The table below lists mean nearest-neighbour distance and density for 10 crystals that contain lanthanum. All values were calculated with MACE-MPA-0 in MACE 0.3.16.

```
crystal,mean nearest-neighbour distance (Å),density (g/cm³)
LaTiAl2O6 (R32),1.9654,5.37
La2VCuO6 (P4/mmm),2.0730,6.71
LaNiO3 (R-3c),2.0733,6.87
La2VZnO6 (P4/mmm),2.0814,6.65
LaY2Sc3O9 (Cm),2.1422,4.99
Ba2LaRuO6 (R-3),2.1900,6.29
La2YAlO6 (P3m1),2.2056,5.73
La2HfPbO6 (P4/mmm),2.2411,8.10
LaMn2Si2 (I4/mmm),2.5495,5.83
LaCrSi (P4/nmm),2.6985,5.76
```

La2HfPbO6 has the highest density in the table, at 8.10 g/cm³. LaY2Sc3O9 has the lowest, at 4.99 g/cm³. No clear link between the mean nearest-neighbour distance and the density appears in these results.